Listed here are 10 crystals that contain platinum together with their degree of spin polarisation near the Fermi level, maximum atomic spin moment and minimum optical phonon frequency, each value having been calculated at the PBEsol level in the unnamed plane-wave code.

<table>
<tr><th>crystal</th><th>structure</th><th>degree of spin polarisation (%)</th><th>max. spin moment of an atom (μB)</th><th>min. optical phonon at Γ (cm⁻¹)</th></tr>
<tr><td>MgTiPt2</td><td>P4/mmm</td><td>0.4</td><td>0.3</td><td>78.34</td></tr>
<tr><td>V2Zn5Pt</td><td>C222</td><td>38.1</td><td>1.2</td><td>48.99</td></tr>
<tr><td>CoPt</td><td>P4/mmm</td><td>61.6</td><td>1.9</td><td>163.01</td></tr>
<tr><td>CoPt</td><td>WC type</td><td>62.4</td><td>1.9</td><td>143.69</td></tr>
<tr><td>CoPt2Rh</td><td>C2/m</td><td>13.7</td><td>2.0</td><td>109.52</td></tr>
<tr><td>Fe2PtRu</td><td>P4/mmm</td><td>31.4</td><td>2.5</td><td>117.54</td></tr>
<tr><td>Fe4Pt</td><td>I4/mmm</td><td>44.5</td><td>2.7</td><td>118.90</td></tr>
<tr><td>MnAlFePt</td><td>F-43m</td><td>86.7</td><td>2.9</td><td>188.87</td></tr>
<tr><td>MnFeNi5Pt</td><td>Pmmm</td><td>33.1</td><td>3.2</td><td>127.44</td></tr>
<tr><td>MnGaPt2</td><td>Heusler</td><td>18.0</td><td>3.7</td><td>76.35</td></tr>
</table>

Among the crystals in the table, MnAlFePt has the highest minimum optical phonon frequency, at 188.87 cm⁻¹, while V2Zn5Pt has the lowest, at 48.99 cm⁻¹. As a rule, those crystals whose minimum optical phonon frequency is higher also have a degree of spin polarisation near the Fermi level that is higher. Not every pair follows the trend. CoPt2Rh, whose minimum optical phonon frequency is higher than that of V2Zn5Pt (109.52 cm⁻¹ versus 48.99 cm⁻¹), has a degree of spin polarisation near the Fermi level of 13.7 %, which is lower than the 38.1 % found for V2Zn5Pt.